**Band gaps across crystals of space group Cccm**

We calculate the band gaps of 7 crystals of space group Cccm with HSE06@PBE, running GPAW 26.7.0, and collect the results in this table. Before these calculations, we relax all crystal structures with r2SCAN. The mean atomic mass does not come from the calculations. It follows directly from the formula.

| crystal | band gap (eV) | mean atomic mass (u) |
|---|---|---|
| Ga2PbTe4 | 1.24 | 122.44 |
| BaGa2Te4 | 1.24 | 112.45 |
| SrGa2Te4 | 1.09 | 105.35 |
| CaGa2Te4 | 0.94 | 98.56 |
| SrIn2Se4 | 2.53 | 90.45 |
| SrGa2Se4 | 2.73 | 77.56 |
| SrAl2Se4 | 3.97 | 65.35 |

A larger band gap generally goes with a lower mean atomic mass in this table. Compare Ga2PbTe4 with CaGa2Te4: Ga2PbTe4 has a larger band gap (1.24 eV against 0.94 eV), and still its mean atomic mass is higher (122.44 u against 98.56 u).

The band gap falls steadily as one element moves down its group: SrAl2Se4 3.97 eV, SrGa2Se4 2.73 eV, SrIn2Se4 2.53 eV. The band gap ranges from 0.94 eV for CaGa2Te4 to 3.97 eV for SrAl2Se4.